## Density, Poisson's ratio and bulk modulus for a set of crystals that contain tellurium

For 14 crystals that contain tellurium, the density, Poisson's ratio and bulk modulus were calculated with MACE-MPA-0+D3(BJ), using MACE 0.3.16, and are given in the following table.

```
crystal	density (g/cm³)	Poisson's ratio	bulk modulus (GPa)
MgTe (rock salt)	4.968	0.26	46.6
Ag2HgSiTe3Se (Cm)	6.357	0.39	42.1
AlGaIn2Te4 (P3m1)	5.327	0.28	22.8
WMoTeS3 (Pmn2_1)	7.087	0.25	52.9
Hg7Te5S2 (Cm)	7.687	0.36	38.9
BiSb3Te3Se3 (Cm)	6.738	0.29	33.4
Ga4Te3S (Cm)	5.260	0.24	30.8
Al6In2Te2Se3S3 (P3m1)	3.848	0.26	28.5
GaIn3Te4 (P3m1)	5.682	0.27	22.5
BiSbTe2S (C2/m)	6.809	0.26	32.7
Sb4Te3S3 (C2/m)	5.601	0.32	28.2
AlGa2In5Te3Se5 (Pm)	5.253	0.28	26.9
Mg2Cd6TeSe4S3 (Cm)	4.768	0.37	46.6
Bi5SbTe4S5 (Cm)	6.940	0.31	34.5
```

Within this table, the density and the Poisson's ratio show no clear relation. The highest Poisson's ratio in the table belongs to Ag2HgSiTe3Se, with 0.39, and the lowest to Ga4Te3S, with 0.24.

The calculations do not show which of these crystals can actually be prepared. Some have been described only theoretically.